Computed electron affinity, band gap and mean nearest-neighbour distance, sheets that contain tellurium

For 19 sheets that contain tellurium, the table gives the electron affinity, band gap and mean nearest-neighbour distance as calculated with r2SCAN in the unnamed code.

```
crystal        electron affinity (eV)  band gap (eV)  mean nearest-neighbour distance (Å)
GaTeCl                          4.161           2.72                                 2.33
BiTeCl                          4.133           2.17                                 2.70
GaIn3Te2SeS                     4.169           1.75                                 2.59
In4Te2SeS                       4.168           1.75                                 2.66
HfTe2I2                         4.106           1.41                                 2.84
MoTeSe                          3.891           1.33                                 2.61
PbBi2Te4                        4.323           1.32                                 3.14
ThTe3                           4.724           1.13                                 2.98
Bi5SbTe9                        4.361           1.10                                 3.08
Pb3Bi2Sb4Te12                   4.263           1.09                                 3.09
BiSbTe2S                        4.349           1.08                                 2.88
Bi5SbTe2Se7                     4.886           1.05                                 2.90
Bi2Sb2Te3S3                     4.643           0.88                                 2.81
Bi2Sb4Te6Se3                    4.522           0.83                                 2.94
Bi2Sb4TeSe8                     4.896           0.82                                 2.83
Sc6Te4Se4S                      4.960           0.81                                 2.74
HfTiGe2Te8                      4.118           0.79                                 2.71
Zr4TeSe3S4                      5.253           0.61                                 2.63
Hf2TeSeS2                       4.798           0.42                                 2.62
```

GaTeCl shows the largest band gap in the table, at 2.72 eV, while Hf2TeSeS2 has the smallest, at 0.42 eV. As a rule, where the electron affinity is larger, the band gap is smaller. The tendency does not hold for ThTe3 and HfTiGe2Te8. With 4.724 eV against 4.118 eV, ThTe3 has the larger electron affinity, yet its band gap (1.13 eV) is larger than that of HfTiGe2Te8 (0.79 eV). Compare GaTeCl and HfTiGe2Te8: almost equal in electron affinity (4.161 eV, 4.118 eV), they part clearly in band gap (2.72 eV, 0.79 eV).